The values in the table are not measured but calculated: mean nearest-neighbour distance, minimum optical phonon frequency and maximum zone-centre phonon frequency without LO shift for 14 crystals of space group P4/mmm, obtained with MACE-MPA-0 in MACE.

| crystal | mean nearest-neighbour distance (Å) | min. optical phonon at Γ (cm⁻¹) | max. phonon at Γ, no LO shift (cm⁻¹) |
|---|---|---|---|
| NaPb | 3.416 | 102.80 | 149 |
| Sc2PI3 | 2.837 | -96.22 | 233 |
| KLaHf2S6 | 2.660 | -85.69 | 412 |
| Ni2PdPt | 2.630 | 94.66 | 223 |
| GaNi3Hg2 | 2.620 | 57.33 | 184 |
| MnFeMo2 | 2.584 | 108.80 | 192 |
| LaMgNO | 2.339 | -253.33 | 471 |
| BaSnPb2O6 | 2.320 | -222.24 | 646 |
| ScPb2BiO6 | 2.229 | -114.12 | 625 |
| Ba2FeSnO6 | 2.195 | 89.02 | 613 |
| NaRu2BiO6 | 2.121 | -135.70 | 714 |
| NaTi2BiO6 | 2.097 | -174.59 | 775 |
| Lu2MgSnO6 | 2.072 | -240.79 | 911 |
| BaTiAl2O6 | 2.001 | -313.06 | 895 |

- Here the maximum zone-centre phonon frequency without LO shift and the mean nearest-neighbour distance tend to move in opposite directions.
- Not every pair follows this. Although Sc2PI3 has a higher maximum zone-centre phonon frequency without LO shift than GaNi3Hg2 (233 cm⁻¹ against 184 cm⁻¹), its mean nearest-neighbour distance is larger (2.837 Å against 2.620 Å).
- The mean nearest-neighbour distance ranges from 2.001 Å for BaTiAl2O6 up to 3.416 Å for NaPb.

When you meet a negative number among the phonon frequencies in the table, read it as an imaginary frequency. The structure in this form is then not stable.